**Computed density and formation energy for crystals of space group Imma**

For 6 crystals of space group Imma, we calculated the density and formation energy with PET-OMAD-S, using UPET, and the results are collected in the table below.

```
crystal  density (g/cm³)  formation energy (eV/atom)
Tl2BrCl             6.50                      -0.916
Ge2C                5.88                       0.513
Ti2CdSi             6.16                      -0.323
ZrVW               10.59                      -0.077
Si2C                3.09                       0.385
Sn2C                6.80                       0.593
```

No clear connection between the density and the formation energy emerges from these values.